**Crystals that contain hydrogen: density of states near the Fermi level and mean nearest-neighbour distance**

The density of states near the Fermi level and mean nearest-neighbour distance of 10 crystals that contain hydrogen fill the table below. None of these numbers is measured. SIESTA computes them all with WC.

| crystal | DOS within 0.2 eV of the Fermi level (states/eV per atom) | mean nearest-neighbour distance (Å) |
|---|---|---|
| FeHO2 (Pmn2_1) | 0.461 | 1.36 |
| ZnGeH6 (R-3) | 0.125 | 1.72 |
| FeHS2 (Pnnm) | 0.367 | 1.76 |
| HgGeH6 (Fm-3m) | 0.125 | 1.76 |
| VH2 (fluorite) | 0.457 | 1.81 |
| TiH (P4_2/mmc) | 0.571 | 1.85 |
| NbH2 (fluorite) | 0.323 | 1.96 |
| MgH2 (fluorite) | 0.081 | 2.05 |
| LuH2 (fluorite) | 0.190 | 2.14 |
| LaH2 (fluorite) | 0.307 | 2.42 |

This set of crystals reveals no clear connection between the density of states near the Fermi level and the mean nearest-neighbour distance. With a density of states near the Fermi level of 0.461 states/eV per atom against 0.457 states/eV per atom, FeHO2 and VH2 look alike, yet their mean nearest-neighbour distances differ clearly: 1.36 Å for FeHO2, 1.81 Å for VH2. The highest density of states near the Fermi level belongs to TiH (0.571 states/eV per atom) and the lowest to MgH2 (0.081 states/eV per atom).